# Table of formation energy and volume per atom for crystals that contain antimony

The following 12 crystals that contain antimony were calculated with PBE, using SIESTA. For each crystal the table shows the formation energy and volume per atom.

<table>
<tr><th>crystal</th><th>structure</th><th>formation energy (eV/atom)</th><th>volume per atom (Å³)</th></tr>
<tr><td>AlB3Sb2N2</td><td>P3m1</td><td>0.239</td><td>13.76</td></tr>
<tr><td>Na4NbSbAs4</td><td>I222</td><td>−0.369</td><td>29.19</td></tr>
<tr><td>In4SbAs2P</td><td>R3m</td><td>−0.199</td><td>30.96</td></tr>
<tr><td>In3Au3Sb2</td><td>Pmm2</td><td>0.012</td><td>26.29</td></tr>
<tr><td>AlGa4Sb3P2</td><td>R3m</td><td>−0.196</td><td>26.77</td></tr>
<tr><td>La4Sb3P</td><td>Pm-3m</td><td>−1.283</td><td>33.44</td></tr>
<tr><td>TlSbTe2</td><td>R-3m</td><td>−0.245</td><td>35.46</td></tr>
<tr><td>Cu3SbP</td><td>Pmm2</td><td>0.171</td><td>17.50</td></tr>
<tr><td>Al4In4Sb3AsP4</td><td>Cm</td><td>−0.249</td><td>27.75</td></tr>
<tr><td>CuSbS2</td><td>R-3m</td><td>−0.138</td><td>19.39</td></tr>
<tr><td>Al2Ga2Sb3As</td><td>Pm</td><td>−0.202</td><td>28.92</td></tr>
<tr><td>OsSb2</td><td>Pnnm</td><td>0.109</td><td>22.53</td></tr>
</table>

The volume per atom and the formation energy tend to move in opposite directions here: a larger volume per atom usually comes with a lower formation energy. In4SbAs2P and Al4In4Sb3AsP4 go against this trend. In4SbAs2P has the larger volume per atom of the two (30.96 Å³ against 27.75 Å³), yet its formation energy (−0.199 eV/atom) is higher than that of Al4In4Sb3AsP4 (−0.249 eV/atom). Of all the crystals listed, AlB3Sb2N2 has the highest formation energy, at 0.239 eV/atom. The lowest value belongs to La4Sb3P, at −1.283 eV/atom.